The table holds surface energy and mean nearest-neighbour distance for 12 films that contain vanadium. The values come from PET-MAD-S 1.6 calculations run in UPET.

| crystal | crystal structure | film | surface energy (J/m²) | mean nearest-neighbour distance (Å) |
|---|---|---|---|---|
| MgV2O6(010) | C2/m | 5.2 Å | 0.456 | 1.718 |
| TaVO5(100) | Pmn2_1 | 7.5 Å | 0.452 | 1.747 |
| VRuO4(010) | Cmmm | 9.9 Å | 0.878 | 1.860 |
| VTlO3(010) | Pbcm | 11.0 Å | 0.265 | 1.883 |
| VMoN2(11-20) | P-6m2 | 6.9 Å | 2.700 | 2.020 |
| TiVCN(110) | P4/mmm | 6.2 Å | 1.408 | 2.035 |
| Ta2VC3(010) | Immm | 4.4 Å | 1.815 | 2.139 |
| V5S4(101) | I4/m | 5.9 Å | 1.557 | 2.299 |
| VNi2(001) | Immm | 15.0 Å | 2.827 | 2.480 |
| VWMoSi6(100) | Fmm2 | 4.5 Å | 2.236 | 2.490 |
| HfVGe(001) | I4/mmm | 7.2 Å | 1.950 | 2.636 |
| VPt2(001) | Immm | 16.8 Å | 2.149 | 2.680 |

The tendency is clear but not strict: a larger mean nearest-neighbour distance usually means a higher surface energy. The tendency fails for V5S4(101) and VMoN2(11-20). Although V5S4(101) has the larger mean nearest-neighbour distance (2.299 Å against 2.020 Å), its surface energy is lower (1.557 J/m² against 2.700 J/m²).

Mean nearest-neighbour distance ranges from 1.718 Å for MgV2O6(010) to 2.680 Å for VPt2(001). VMoN2(11-20) and TiVCN(110) have nearly the same mean nearest-neighbour distance (2.020 Å and 2.035 Å) but clearly different surface energy (2.700 J/m² and 1.408 J/m²).